## Results for films that contain arsenic: minimum direct gap and surface energy

We calculate minimum direct gap and surface energy for 14 films that contain arsenic with r2SCAN, running the unnamed code, and list the results below.

```
crystal            crystal structure    film  minimum direct gap (eV)  surface energy (J/m²)
In3Sb2As(010)                   Imm2  13.8 Å                    0.600                   0.44
Al3Ga3Sb2As4(010)                 Cm  18.8 Å                    1.052                   0.79
GaAlAs2(110)                   I-42d  18.0 Å                    1.693                   0.81
InAs(110)                zinc blende  15.1 Å                    0.780                   0.58
Sr2ZnAsP(110)                 Cmc2_1  16.3 Å                    1.041                   0.95
Al3InSb3As(11-20)                R3m   8.7 Å                    0.791                   0.92
Ba2CdAs2(100)                 Cmc2_1   6.8 Å                    0.988                   0.81
RbPb2AsBr2(11-20)              P-6m2   6.4 Å                    0.884                   0.32
GaInSbAs(11-20)                  R3m   8.8 Å                    1.063                   0.37
Al6SbAs3P2(010)                   Cm  12.1 Å                    1.833                   0.78
Ga4SbAsP2(11-20)                 R3m   8.1 Å                    1.606                   0.63
Ga3In3Sb2As4(010)                 Cm  12.8 Å                    0.786                   0.58
Zn2GeSnAs4(100)                  I-4  14.4 Å                    0.762                   0.90
KNa2AsO4(100)                  I-42m  14.3 Å                    3.902                   0.60
```

The surface energy spans from 0.32 J/m² for RbPb2AsBr2(11-20) to 0.95 J/m² for Sr2ZnAsP(110). In this table the surface energy and the minimum direct gap show no clear relation. For the 4 entries that contain aluminium, the mean surface energy comes to 0.83 J/m². The other entries give 0.62 J/m².